Crystals of three elements compared by Poisson's ratio, volume per atom and Debye temperature

The Poisson's ratio, volume per atom and Debye temperature of 17 crystals of three elements were calculated with VASP at the r2SCAN level and are collected in the table.

\begin{tabular}{lrrrr}
\hline
crystal & structure & Poisson's ratio & volume per atom (Å³) & elastic Debye temperature (K) \\
\hline
KCdF3 & cubic perovskite & 0.339 & 17.0 & 315.66 \\
MgScAg2 & Heusler & 0.329 & 18.9 & 279.33 \\
InNiSb & half-Heusler & 0.327 & 20.1 & 262.86 \\
LuWO4 & Cmmm & 0.322 & 12.6 & 430.53 \\
CuAsN2 & I-42d & 0.314 & 11.1 & 511.63 \\
SrAs2O6 & P-31m & 0.277 & 12.5 & 526.63 \\
TiRu2Sn & Heusler & 0.276 & 15.3 & 463.08 \\
AlNO4 & I-4 & 0.273 & 10.9 & 506.74 \\
CaSnSe2 & P4/mmm & 0.259 & 26.8 & 275.40 \\
LaScAl4 & F-43m & 0.259 & 20.4 & 407.94 \\
SrCd2As2 & P-3m1 & 0.251 & 26.0 & 259.02 \\
RbIO3 & R3m & 0.240 & 18.6 & 240.30 \\
Sr3MgO4 & Pm-3m & 0.233 & 15.8 & 498.37 \\
Mg5Se4S & Immm & 0.216 & 19.8 & 428.13 \\
TaVC2 & P4/mmm & 0.214 & 10.2 & 710.95 \\
SrMgSi & P4/nmm & 0.198 & 25.8 & 376.78 \\
Y2HfB6 & R-3m & 0.132 & 11.3 & 763.54 \\
\hline
\end{tabular}

At the top end, KCdF3 reaches a Poisson's ratio of 0.339, and at the bottom end Y2HfB6 has 0.132. The Debye temperature and the Poisson's ratio do not appear to be related here in any clear way. The Debye temperature hardly separates LuWO4 (430.53 K) from Mg5Se4S (428.13 K), yet their Poisson's ratios are 0.322 and 0.216.